### Crystals that contain calcium: elastic constant C33, Poisson's ratio, refractive index and effective hole mass

We calculated elastic constant C33, Poisson's ratio, refractive index and effective hole mass for 6 crystals that contain calcium. The method was PBEsol. The program was the unnamed code. The results are listed below.

\begin{tabular}{lrrrr}
\hline
crystal & C33 (GPa) & Poisson's ratio & long-wavelength refractive index & hole mass (mₑ) \\
\hline
Ca2AlAgS4 (I-42m) & 64.0 & 0.45 & 2.197 & 1.81 \\
CaZnO2 (R3m) & 180.4 & 0.42 & 2.053 & 1.45 \\
Ca2ZnO3 (P-3m1) & 230.7 & 0.35 & 2.079 & 0.88 \\
SrCa2F6 (P-3m1) & 126.0 & 0.30 & 1.521 & 2.25 \\
Ca2SiGeN4 (I-4) & 119.4 & 0.29 & 2.319 & 0.97 \\
CaLa2Se4 (I-42d) & 113.9 & 0.27 & 3.022 & 0.69 \\
\hline
\end{tabular}

A larger effective hole mass tends to go with a lower refractive index. Compare Ca2AlAgS4 with CaZnO2. The effective hole mass of Ca2AlAgS4, 1.81 mₑ, is larger than the 1.45 mₑ of CaZnO2. The refractive index of Ca2AlAgS4, 2.197, is higher than the 2.053 of CaZnO2. This goes against the tendency. The effective hole mass ranges from 0.69 mₑ for CaLa2Se4 to 2.25 mₑ for SrCa2F6.